## Values of lattice parameters a in crystals of space group P422

For 11 crystals of space group P422, the table reports the lattice parameters a as calculated with PBE in CP2K 2026.2. The mean atomic mass does not come from the calculations. It follows from the formula.

```
crystal	a (Å)	mean atomic mass (u)
HfTi2RuO8	4.953	42
ZrHfGe2O8	5.163	45
ZrHfNb2O8	5.139	49
TaNbS8	5.551	53
Al8Cu2PtIr	6.117	61
NbSbTe8	6.737	124
TiWTe8	6.637	125
TaNbTe8	6.686	129
WSnTe8	6.674	132
HfWTe8	6.663	138
TaWTe8	6.680	139
```

The mean atomic mass and the lattice parameter a mostly rise together: a higher mean atomic mass usually comes with a larger lattice parameter a. One exception involves HfWTe8 and NbSbTe8. The mean atomic mass of HfWTe8 (138 u) exceeds that of NbSbTe8 (124 u), while its lattice parameter a (6.663 Å) is smaller than that of NbSbTe8 (6.737 Å).